**Results for films that contain aluminium: surface energy and mean nearest-neighbour distance**

We consider 7 films that contain aluminium. Their surface energy and mean nearest-neighbour distance were computed in MACE at the MACE-MPA-0 level and are listed below.

| crystal | crystal structure | film | surface energy (J/m²) | mean nearest-neighbour distance (Å) |
|---|---|---|---|---|
| AlCo2Si2(11-20) | P-3m1 | 3.9 Å | 1.57 | 2.302 |
| Al3In2Sb4As(11-20) | R3m | 6.7 Å | 0.40 | 2.644 |
| AlCuO2(11-20) | P6_3/mmc | 7.1 Å | 1.29 | 1.843 |
| Sc2AlIn2N5(100) | C2/m | 18.3 Å | 1.73 | 2.152 |
| AlN(110) | zinc blende | 4.6 Å | 2.28 | 1.829 |
| GaAlAs2(11-20) | R3m | 10.1 Å | 0.62 | 2.456 |
| AlGa2Bi3(100) | I-4m2 | 6.7 Å | 0.30 | 2.767 |

Crystals with a larger mean nearest-neighbour distance tend to have a lower surface energy. The rule is not strict. Not every pair follows this. AlCo2Si2(11-20) has a mean nearest-neighbour distance of 2.302 Å, and AlCuO2(11-20) one of 1.843 Å. The surface energy of AlCo2Si2(11-20) is higher, however, at 1.57 J/m² compared with 1.29 J/m².

Take AlCuO2(11-20), with a mean nearest-neighbour distance of 1.843 Å, and AlN(110), with 1.829 Å. The two are close. The surface energy, at 1.29 J/m² and 2.28 J/m², is not. The mean nearest-neighbour distance spans a range from 1.829 Å for AlN(110) to 2.767 Å for AlGa2Bi3(100).